Using VASP 6.6.1 and PBE, we obtained the lattice parameter b and formation energy of 11 crystals of space group Pbcm that contain germanium, listed in the table that follows.

\begin{tabular}{lrr}
\hline
crystal & b (Å) & formation energy (eV/atom) \\
\hline
NbFe2Ge2 & 7.266 & -0.18 \\
TbHo2Cr2Ge2 & 7.443 & -0.31 \\
Sm3Mn2SiGe & 7.788 & -0.38 \\
SmDy2Mn2Ge2 & 7.676 & -0.42 \\
Er2YMn2Ge2 & 7.565 & -0.44 \\
TmCo2Ge3 & 5.659 & -0.47 \\
Tb3Fe2SiGe & 7.809 & -0.49 \\
ScCo2Ge2 & 6.963 & -0.53 \\
Y3Co2Ge2 & 7.689 & -0.63 \\
Lu3Ni2Ge2 & 7.610 & -0.73 \\
Er3Ni2GeP & 7.559 & -0.88 \\
\hline
\end{tabular}

We find no clear relation between the lattice parameter b and the formation energy in this table. At the top end of the formation energy values sits NbFe2Ge2 with -0.18 eV/atom. At the bottom end is Er3Ni2GeP with -0.88 eV/atom.

These results say nothing about whether every crystal here can be made. Some are known only from calculations.